The table lists elastic constant C44, degree of spin polarisation near the Fermi level and net spin moment per atom for 14 crystals that contain cobalt. All values were calculated with PBEsol in the unnamed plane-wave code.

| crystal | C44 (GPa) | degree of spin polarisation (%) | net moment per atom (μB) |
|---|---|---|---|
| Fe4Co3Ni (Im-3m) | 143.6 | 70.9 | 2.072 |
| Mn4Co3Ni (P4/mmm) | 133.0 | 60.0 | 2.068 |
| FeCoNi (P3m1) | 50.5 | 62.0 | 1.562 |
| MnCo5Pd2 (I4/mmm) | 147.4 | 45.6 | 1.552 |
| Fe2CoSn (F-43m) | 111.4 | 16.0 | 1.319 |
| CoPt (P4/mmm) | 151.0 | 61.6 | 1.109 |
| Co2NiSn (P4/mmm) | 119.9 | 77.3 | 0.530 |
| AlCo2Ag (P4/mmm) | 121.2 | 78.2 | 0.522 |
| NbCo6Mo (P4/mmm) | 158.8 | 15.1 | 0.424 |
| Co2AuSn (P4/mmm) | 113.0 | 64.2 | 0.303 |
| TaCo2 (cubic Laves) | 156.7 | 16.4 | 0.191 |
| Al2CoPt (P4/mmm) | 115.7 | 16.3 | 0.183 |
| TiCo6AgC2 (P4/mmm) | 77.5 | 51.7 | 0.145 |
| GaCo3Ge2 (P6/mmm) | 93.1 | 39.8 | 0.106 |

Sorting by net spin moment per atom does not put the elastic constant C44 in any clear order. Elastic constant C44 ranges from 50.5 GPa for FeCoNi to 158.8 GPa for NbCo6Mo. FeCoNi and MnCo5Pd2 have nearly the same net spin moment per atom, 1.562 μB and 1.552 μB. Their elastic constant C44 differs clearly: 50.5 GPa for FeCoNi, 147.4 GPa for MnCo5Pd2.